Summary of formation energy, mean nearest-neighbour distance and density for crystals of space group P4/nmm

The following table contains calculated values of the formation energy, mean nearest-neighbour distance and density for 9 crystals of space group P4/nmm. The calculations were performed in UPET with PET-OMAD-S.

```
crystal,formation energy (eV/atom),mean nearest-neighbour distance (Å),density (g/cm³)
ZrTaN,-0.9282,2.2173,10.9
ZrTaC2,-0.8408,2.2271,10.5
ZrCuSiAs,-0.6878,2.5698,6.8
LaCu2Sn2,-0.4751,2.7256,8.0
ZrAgSi2,-0.4655,2.6872,6.4
HfAgSi2,-0.3889,2.6776,8.8
CaZn2Si2,-0.3094,2.5678,4.3
Cu2Ge,0.0079,2.4479,8.3
TiAl4Cu,0.0582,2.5675,3.4
```

At 10.9 g/cm³, the density of ZrTaN is the highest in this set. That of TiAl4Cu, at 3.4 g/cm³, is the lowest. The formation energy tends to decrease as the density increases. Crystals whose density is higher mostly show a lower formation energy. This does not hold for HfAgSi2 and ZrCuSiAs. The density is 8.8 g/cm³ for HfAgSi2 and 6.8 g/cm³ for ZrCuSiAs, whereas the formation energy is −0.3889 eV/atom for HfAgSi2 and −0.6878 eV/atom for ZrCuSiAs, so that the formation energy of HfAgSi2 is higher.